Films that contain aluminium compared by density of states near the Fermi level and work function

Below are 14 films that contain aluminium with their density of states near the Fermi level and work function, all calculated with r2SCAN+SOC using the unnamed code. A separate method, PBEsol, was used to relax the structures first.

| crystal | crystal structure | film | DOS within 0.2 eV of the Fermi level (states/eV per atom) | work function (eV) |
|---|---|---|---|---|
| Ta10Al2B3P5(11-20) | – | 8 Å, Al at the surface | 0.6 | 4.742 |
| MgAl5(010) | – | 7 Å, Al at the surface | 0.4 | 3.936 |
| NbAlMo(11-20) | P3m1 | 11.3 Å | 0.7 | 4.418 |
| Th8Sc2Al5(101) | – | 11 Å, Sc at the surface | 1.1 | 3.429 |
| Al2CuAg(11-20) | P-6m2 | 8.5 Å | 0.3 | 4.201 |
| Al2Sn(0001) | P6_222 | 13.0 Å | 0.4 | 4.038 |
| Ti6Al5Ga(001) | C2/m | 11.8 Å | 0.8 | 4.164 |
| Th2AlCu3(10-11) | – | 10 Å, Al at the surface | 0.6 | 3.432 |
| MgAl3Si2(010) | – | 7 Å, Si at the surface | 0.3 | 3.881 |
| La2Al2I(11-20) | P6_3/mmc | 6.5 Å | 0.8 | 3.317 |
| Al4CuW(110) | Cmme | 9.0 Å | 0.4 | 4.263 |
| TiAlRu2(110) | Heusler | 4.3 Å | 1.0 | 4.621 |
| MgAl3In2(010) | – | 7 Å, In at the surface | 0.4 | 3.843 |
| Al2RhOs(110) | Heusler | 12.7 Å | 0.5 | 4.870 |

Sorting by work function does not sort the crystals by density of states near the Fermi level in any clear way. At 4.870 eV, the work function of Al2RhOs(110) is the largest. At 3.317 eV, that of La2Al2I(11-20) is the smallest.